# Results of a calculation of density, shear modulus and bulk modulus for crystals of four elements

For this numerical experiment the density, shear modulus and bulk modulus of 8 crystals of four elements were calculated with MACE-MPA-0, using MACE, and the results are collected in the following table.

| crystal | density (g/cm³) | shear modulus (GPa) | bulk modulus (GPa) |
|---|---|---|---|
| LaGa2FePt (I-4m2) | 9.19 | 28.5 | 79 |
| EuZn2AlPt (Imm2) | 8.50 | 22.3 | 65 |
| SmCuBiO4 (I4mm) | 8.26 | 47.6 | 99 |
| BaCaPd4As4 (I4/mmm) | 7.23 | 24.8 | 49 |
| SrYCo4C4 (F222) | 6.61 | 60.7 | 183 |
| ScZr3GaIn (P3m1) | 6.52 | 45.9 | 93 |
| NbV2CN2 (Pm) | 6.20 | 77.6 | 270 |
| Zr2GeSnO8 (Cmm2) | 5.68 | 87.9 | 182 |

Of all the crystals listed, LaGa2FePt shows the highest density (9.19 g/cm³) and Zr2GeSnO8 the lowest (5.68 g/cm³). As a rule, though not without exceptions, the crystals with a higher shear modulus are those with a lower density. One pair that departs from this trend is LaGa2FePt and EuZn2AlPt. Although the shear modulus of LaGa2FePt is higher (28.5 GPa compared with 22.3 GPa), its density of 9.19 g/cm³ is higher than the 8.50 g/cm³ found for EuZn2AlPt. These results say nothing about whether all of the crystals can be made, and some of them have so far existed only on paper.